Calculated formation energy, mean nearest-neighbour distance and Fermi velocity for crystals that contain copper

For 12 crystals that contain copper, the table gives the formation energy, mean nearest-neighbour distance and Fermi velocity as calculated with r2SCAN+D3(BJ). The calculations were run in VASP. I added the mean atomic mass for comparison. It comes from the formula, not from the calculations.

| crystal | formation energy (eV/atom) | mean nearest-neighbour distance (Å) | mean atomic mass (u) | mean Fermi velocity (×10⁵ m/s) |
|---|---|---|---|---|
| CuO2 (R-3m) | -0.122 | 1.9189 | 32 | 2.260 |
| CuS (Pmmn) | -0.028 | 2.2518 | 48 | 4.296 |
| Cu2TeS (P4mm) | -0.141 | 2.3598 | 72 | 4.437 |
| CuS (wurtzite) | -0.288 | 2.2172 | 48 | 4.544 |
| CuSe (wurtzite) | -0.143 | 2.3343 | 71 | 5.006 |
| CuS (zinc blende) | -0.305 | 2.2221 | 48 | 5.156 |
| CuSe (Pmmn) | -0.066 | 2.3998 | 71 | 5.272 |
| CuSe (zinc blende) | -0.158 | 2.3418 | 71 | 5.483 |
| CuTe (NiAs type) | 0.008 | 2.7047 | 96 | 7.711 |
| CuS (rock salt) | -0.238 | 2.4110 | 48 | 7.847 |
| CuSe (rock salt) | -0.124 | 2.5337 | 71 | 8.521 |
| CuTe (rock salt) | 0.010 | 2.7091 | 96 | 9.747 |

Of all the crystals here, CuTe (rock salt) has the highest Fermi velocity (9.747 ×10⁵ m/s), while CuO2 has the lowest (2.260 ×10⁵ m/s). On the whole, the mean nearest-neighbour distance tends to be larger where the Fermi velocity is higher. This does not hold for CuS (zinc blende) and Cu2TeS. Although CuS (zinc blende) has a higher Fermi velocity, 5.156 ×10⁵ m/s against 4.437 ×10⁵ m/s, its mean nearest-neighbour distance of 2.2221 Å is smaller than the 2.3598 Å of Cu2TeS. The Fermi velocity rises steadily along the series CuS (rock salt) 7.847 ×10⁵ m/s, CuSe (rock salt) 8.521 ×10⁵ m/s, CuTe (rock salt) 9.747 ×10⁵ m/s, in which one element descends its group of the periodic table. On average, the Fermi velocity is 7.298 ×10⁵ m/s for the 3 crystals that contain tellurium and 5.376 ×10⁵ m/s for the remaining ones.